## A table of elastic constant C33, elastic constant C11, density and transverse speed of sound for crystals that contain tellurium

This table gives calculated elastic constant C33, elastic constant C11, density and transverse speed of sound for 6 crystals that contain tellurium. The calculations used PBEsol and were run in GPAW.

```
crystal    structure  C33 (GPa)  C11 (GPa)  density (g/cm³)  transverse speed of sound (km/s)
Hg4Te3Se       P-4m2       52.7         68              7.9                             1.312
CdSnPbTe3       P3m1       65.8         77              7.5                             1.629
LiBiTe2         R-3m       50.0         67              6.9                             1.741
InBiTe2         R-3m       49.2         71              7.5                             1.745
ZnCdTe2          R3m       82.6         72              5.8                             1.770
Zn2TeS          P3m1      121.7         98              5.2                             2.291
```

The density is highest for Hg4Te3Se (7.9 g/cm³) and lowest for Zn2TeS (5.2 g/cm³). Ordering the crystals by rising transverse speed of sound puts them roughly in order of falling density. InBiTe2 and LiBiTe2 run the other way. The transverse speed of sound of InBiTe2, at 1.745 km/s, is higher than the 1.741 km/s of LiBiTe2, yet the density of InBiTe2 is higher, at 7.5 g/cm³ against 6.9 g/cm³.